We calculated the band gaps of 14 crystals that contain germanium with PBEsol as implemented in Quantum ESPRESSO 7.5, and the table that follows reports the values obtained. Before these calculations, the crystal structures had been relaxed with rev-vdW-DF2. The mean atomic mass listed for each crystal follows from its formula alone and does not come from the calculations.

| crystal | structure | band gap (eV) | mean atomic mass (u) |
|---|---|---|---|
| Si7GeC6 | R3m | 0.0 | 24 |
| Si3GeC2 | P3m1 | 0.0 | 30 |
| Sc2Ge2O5 | P-3m1 | 0.9 | 35 |
| Ti2GePbO6 | P4mm | 1.4 | 47 |
| GeSnO2 | Pma2 | 1.7 | 56 |
| Sc2Ge2Se5 | P-3m1 | 0.7 | 70 |
| ScGe2SbSe5 | P3m1 | 0.6 | 79 |
| GeSb4Se4 | P-3m1 | 0.0 | 97 |
| Sc2Ge3Te6 | R3m | 0.0 | 98 |
| GeSb2Te2Se2 | R3m | 0.2 | 104 |
| ScGe2SbTe5 | P3m1 | 0.4 | 106 |
| GaGe2SbTe5 | P3m1 | 0.0 | 108 |
| GeSb4Te4 | P-3m1 | 0.0 | 119 |
| GeBi2Te4 | R-3m | 0.5 | 143 |

The values of mean atomic mass give no useful indication of the band gap within this set of crystals. For the 3 crystals that contain oxygen, the mean band gap is 1.3 eV, and for all other crystals in the table it is 0.2 eV.